Crystals of three elements: calculated effective electron mass and minimum direct gap

The table below lists the effective electron mass and minimum direct gap of 12 crystals of three elements, which I calculated with RPBE+D3 in GPAW. Before these runs, the structures had already been relaxed with PBEsol.

```
crystal                    electron mass (mₑ)  minimum direct gap (eV)
AlGa2Sb3 (I-4m2)                         0.04                    0.540
AlGa2As3 (I-4m2)                         0.07                    1.038
AlIn2N3 (Imm2)                           0.10                    0.617
Al4SbAs3 (Cm)                            0.14                    1.021
AlGa2N3 (Imm2)                           0.22                    2.595
Al2AsP (Pm)                              0.31                    1.466
CsCdF3 (cubic perovskite)                0.42                    4.748
CsPbF3 (cubic perovskite)                0.42                    2.776
CsCaF3 (cubic perovskite)                0.46                    7.625
CsSrF3 (cubic perovskite)                0.47                    6.790
SrPbF4 (R-3m)                            0.62                    5.094
KBiF6 (P4_2/mcm)                         1.40                    3.224
```

The minimum direct gap ranged from 0.540 eV for AlGa2Sb3 up to 7.625 eV for CsCaF3. Crystals with a larger minimum direct gap mostly had a larger effective electron mass as well. CsCaF3 and KBiF6 did not fit this. The minimum direct gap of CsCaF3 was larger (7.625 eV against 3.224 eV), but its effective electron mass was smaller, 0.46 mₑ against 1.40 mₑ. Averaged over the 6 crystals that contain fluorine, the minimum direct gap was 5.043 eV. For the others the mean was 1.213 eV.